**The minimum optical phonon frequency, bulk modulus and shear modulus of crystals that contain titanium**

Calculations with PET-OMat-S in UPET 0.3.1 gave the minimum optical phonon frequency, bulk modulus and shear modulus of 12 crystals that contain titanium. These values are collected in the table. The mean atomic mass is not a calculated result. It follows from the formula.

```
crystal      structure  min. optical phonon at Γ (cm⁻¹)  bulk modulus (GPa)  shear modulus (GPa)  mean atomic mass (u)
TiSi3C4          P-4m2                            169.0              188.81                 84.8                    23
HfTi2Nb3C6        C2/m                            137.7              260.37                172.7                    52
TiNi2PdSi4          Pm                            122.1              137.17                 48.2                    48
HfTi3CN3           R3m                            114.0              255.24                160.1                    47
Ti2InCN2            Cm                            100.4              197.89                 95.4                    42
Ti3Ru2Mo        P4/mmm                             94.6              195.44                 73.0                    74
HfTi6N7         I4/mmm                             84.8              268.27                152.1                    40
TiAgPt2         P4/mmm                             84.4              174.20                 49.0                   136
TiNi4Mo          F-43m                             66.3              196.80                 91.7                    63
TiCoRu3Si10        R3m                             59.4              147.92                 47.7                    46
LaTi2PbO6          R32                             40.5              174.30                 31.1                    54
TiNb2MoN4         P2/m                             37.7              292.31                168.0                    48
```

In bulk modulus, TiNb2MoN4 leads the table with 292.31 GPa. TiNi2PdSi4 comes last with 137.17 GPa. In most pairs of crystals, the one with the higher bulk modulus also has the higher shear modulus. LaTi2PbO6 is an exception. Its bulk modulus is higher than that of TiNi2PdSi4, 174.30 GPa against 137.17 GPa. Yet its shear modulus is lower, 31.1 GPa against 48.2 GPa. Split the table in two. The 3 crystals that contain hafnium average 261.29 GPa in bulk modulus. The others average 189.43 GPa.